## Density of states near the Fermi level and Fermi velocity for a set of crystals that contain nickel

The values of density of states near the Fermi level and Fermi velocity in this table are calculated, not measured. They come from r2SCAN runs in VASP for 13 crystals that contain nickel. The crystal structures had been relaxed with PBEsol before these calculations. The mean atomic mass needs no calculation. The formula fixes it.

| crystal | structure | mean atomic mass (u) | DOS within 0.2 eV of the Fermi level (states/eV per atom) | mean Fermi velocity (×10⁵ m/s) |
|---|---|---|---|---|
| NiS | rock salt | 45.4 | 0.594 | 7.4 |
| NiBi | NiAs type | 133.8 | 0.599 | 6.5 |
| Al2NiAg | R3m | 55.1 | 0.416 | 5.9 |
| NiMoP2 | P-3m1 | 54.1 | 0.247 | 5.0 |
| MnNiSe2 | R-3m | 67.9 | 0.760 | 4.1 |
| CoNiPt | P3m1 | 104.2 | 0.964 | 3.8 |
| CoNiPt | Imm2 | 104.2 | 0.753 | 3.8 |
| TaAlNi2 | Heusler | 81.3 | 0.541 | 3.8 |
| CoNiPt2 | P3m1 | 126.9 | 0.961 | 3.7 |
| CoNi3 | R-3m | 58.8 | 1.052 | 3.5 |
| Fe2CoNi | R-3m | 57.3 | 0.864 | 3.3 |
| CoNi2Ru | P3m1 | 69.3 | 1.131 | 2.9 |
| TiAlCoNi | P4mm | 48.1 | 0.885 | 2.7 |

Of all entries, NiS shows the highest Fermi velocity (7.4 ×10⁵ m/s). The lowest Fermi velocity belongs to TiAlCoNi (2.7 ×10⁵ m/s). Where the density of states near the Fermi level is higher, the Fermi velocity is mostly lower. Compare NiS with NiMoP2. The density of states near the Fermi level of NiS is higher, at 0.594 states/eV per atom versus 0.247 states/eV per atom. Its Fermi velocity, at 7.4 ×10⁵ m/s versus 5.0 ×10⁵ m/s, is higher all the same. CoNiPt (P3m1) too goes against the tendency when set beside Fe2CoNi. It has the higher density of states near the Fermi level of the two, 0.964 states/eV per atom compared with 0.864 states/eV per atom for Fe2CoNi. Its Fermi velocity, 3.8 ×10⁵ m/s, is higher than the 3.3 ×10⁵ m/s found for Fe2CoNi. The 7 crystals that contain cobalt have a mean Fermi velocity of 3.4 ×10⁵ m/s. The others have a mean of 5.5 ×10⁵ m/s.